Films with (110) faces: minimum direct gap, electron affinity and ionisation energy

For 6 films with (110) faces, we calculated the minimum direct gap, electron affinity and ionisation energy with PBEsol+D3 in SIESTA 5.4.2, and the results are collected in the table below. Each structure had been relaxed with PBE before the present calculations.

```
crystal       crystal structure              film  minimum direct gap (eV)  electron affinity (eV)  ionisation energy (eV)
AlN(110)            zinc blende             6.2 Å                      2.7                    3.33                     5.8
SiC(110)            zinc blende  12.4 Å, H-capped                      1.7                    3.34                     5.0
Ga2InP3(110)             Cmc2_1            11.7 Å                      1.7                    3.79                     5.2
InP(110)            zinc blende             8.4 Å                      1.3                    3.89                     5.2
AlSb(110)           zinc blende            11.0 Å                      1.2                    4.20                     4.7
AlAs(110)           zinc blende            10.1 Å                      1.2                    4.51                     5.3
```

Across the table, minimum direct gap and electron affinity broadly move in opposite directions.